Given: the band gaps of 8 crystals that contain silicon, as calculated with PBE+D3 in GPAW. Before these calculations, the crystal structures were relaxed with PBE. The mean atomic mass is not a calculated result. It follows from the formula.

\begin{tabular}{lrrr}
\hline
crystal & structure & band gap (eV) & mean atomic mass (u) \\
\hline
SiO2 & rutile & 5.08 & 20 \\
Si5GeC4 & I-4 & 0.91 & 26 \\
Si3GeO8 & P2/m & 3.53 & 24 \\
BaSi & Cmcm & 0.00 & 83 \\
CdSiSbN & P3m1 & 0.00 & 69 \\
Ba3Al3SiGe2 & R32 & 0.00 & 74 \\
SnSiO4 & C2 & 2.94 & 35 \\
SiO2 & P3\_221 & 5.78 & 20 \\
\hline
\end{tabular}

Where the band gap is larger, the mean atomic mass tends to be lower. Compare SnSiO4 and Si5GeC4: SnSiO4 has the larger band gap (2.94 eV, 0.91 eV), but the higher mean atomic mass (35 u, 26 u).